The table below lists the elastic constant C13 and transverse speed of sound of 11 crystals of four elements, all calculated with MACE-MPA-0 in MACE.

| crystal | C13 (GPa) | transverse speed of sound (km/s) |
|---|---|---|
| Cs2AuSbI6 (P4/mmm) | 10.20 | 1.2 |
| CuGeBiSe (R3m) | 30.19 | 1.5 |
| Mg3Zn2CdSe6 (P31m) | 29.40 | 2.1 |
| ZnAlGaSe4 (I-4) | 33.01 | 2.3 |
| Sr2GaAgO4 (P4/mmm) | 51.21 | 2.5 |
| InBPN (P3m1) | 47.35 | 2.8 |
| SrMgCuP2 (P3m1) | 31.00 | 3.0 |
| Ba3Hf2SnO9 (P-3m1) | 89.74 | 3.4 |
| VAlNi2O6 (R3) | 124.18 | 4.1 |
| LuSc3AlN5 (R3m) | 87.40 | 4.9 |
| Ti3Nb2C2N3 (R3m) | 208.49 | 5.0 |

On the whole, a higher transverse speed of sound goes with a higher elastic constant C13 in this table. A case that runs against it is SrMgCuP2, whose transverse speed of sound of 3.0 km/s exceeds the 2.5 km/s of Sr2GaAgO4, while its elastic constant C13 of 31.00 GPa is lower than the value for Sr2GaAgO4, 51.21 GPa. In this set, no crystal has a transverse speed of sound above that of Ti3Nb2C2N3 (5.0 km/s), and none has one below that of Cs2AuSbI6 (1.2 km/s).